Table of formation energy and mean nearest-neighbour distance for crystals that contain titanium

Listed below are 14 crystals that contain titanium and their formation energy and mean nearest-neighbour distance, each computed in SevenNet with SevenNet-l3i5.

| crystal | structure | formation energy (eV/atom) | mean nearest-neighbour distance (Å) |
|---|---|---|---|
| ZrHfTi2O8 | C222 | −3.223 | 2.00 |
| TiO2 | P6_222 | −3.009 | 1.82 |
| TiSiO4 | P2 | −2.894 | 1.68 |
| TiSi2O6 | C2 | −2.857 | 1.65 |
| HfTiSi2O8 | Imm2 | −2.818 | 1.81 |
| Sr2TiSnO6 | P4/mbm | −2.680 | 2.13 |
| NaLaTiSnO6 | P4mm | −2.561 | 2.12 |
| ZrTiPb2O6 | R3m | −2.362 | 2.07 |
| TiSiSn2O8 | P3m1 | −2.054 | 1.75 |
| Ti3GaN2 | P6_3/mmc | −1.451 | 2.20 |
| Ti2SiN | R3m | −1.244 | 2.23 |
| TiCrN2 | P-6m2 | −0.963 | 2.01 |
| Ti2Si3Ge | C2 | −0.540 | 2.56 |
| Ti3Mo3Si2C4 | P-3m1 | −0.529 | 2.22 |

The lowest formation energy was calculated for ZrHfTi2O8, −3.223 eV/atom, whereas Ti3Mo3Si2C4 reaches the highest formation energy in the set, −0.529 eV/atom. A broad positive relation between formation energy and mean nearest-neighbour distance is observed: a higher formation energy mostly goes with a larger mean nearest-neighbour distance. This does not hold for TiSi2O6 compared with ZrHfTi2O8. With a higher formation energy, −2.857 eV/atom versus −3.223 eV/atom, TiSi2O6 nonetheless has a smaller mean nearest-neighbour distance, 1.65 Å versus 2.00 Å.